### Elastic constant C12 and Young's modulus of crystals that contain cadmium

For 12 crystals that contain cadmium, we calculated the elastic constant C12 and Young's modulus with PET-OMat-S in UPET, and the results are collected in the table below. Unlike the other columns, the mean atomic mass is obtained from the formula rather than from the calculations.

| crystal | structure | C12 (GPa) | Young's modulus (GPa) | mean atomic mass (u) |
|---|---|---|---|---|
| Al3CdNi12 | P4/mmm | 146.1 | 189.42 | 56.10 |
| AlCd2AgS4 | I-42m | 48.8 | 49.08 | 60.99 |
| CdW6SnSe6 | P-6 | 21.4 | 54.87 | 129.14 |
| Be4CdTeS4 | R3m | 54.1 | 74.32 | 40.43 |
| RbCd6Au4 | P-6m2 | 44.9 | 36.48 | 140.71 |
| ZnCd7Te8 | P3m1 | 27.6 | 35.35 | 117.07 |
| Cd4SeS3 | P-43m | 43.7 | 46.67 | 78.10 |
| GaCd4Ni5 | P4/m | 72.0 | 68.83 | 81.28 |
| CdNi6Hg2Pb3 | P-6m2 | 76.4 | 97.11 | 123.95 |
| Zn4CdO5 | I-4m2 | 66.4 | 96.51 | 45.39 |
| MgCd4Te5 | I-4m2 | 19.0 | 34.17 | 111.19 |
| Zn4Cd4SeS7 | P3m1 | 43.2 | 59.33 | 63.41 |

- Among the crystals listed, the highest elastic constant C12 is found for Al3CdNi12, at 146.1 GPa, while MgCd4Te5 has the lowest, at 19.0 GPa.
- Across the table, Young's modulus and elastic constant C12 broadly rise together.
- One departure from this trend involves CdW6SnSe6 and RbCd6Au4: although the Young's modulus of CdW6SnSe6 is higher (54.87 GPa versus 36.48 GPa), its elastic constant C12, 21.4 GPa, is lower than that of RbCd6Au4, 44.9 GPa.
- For the 3 entries that contain nickel, the mean elastic constant C12 is 98.2 GPa, against 41.0 GPa for the others.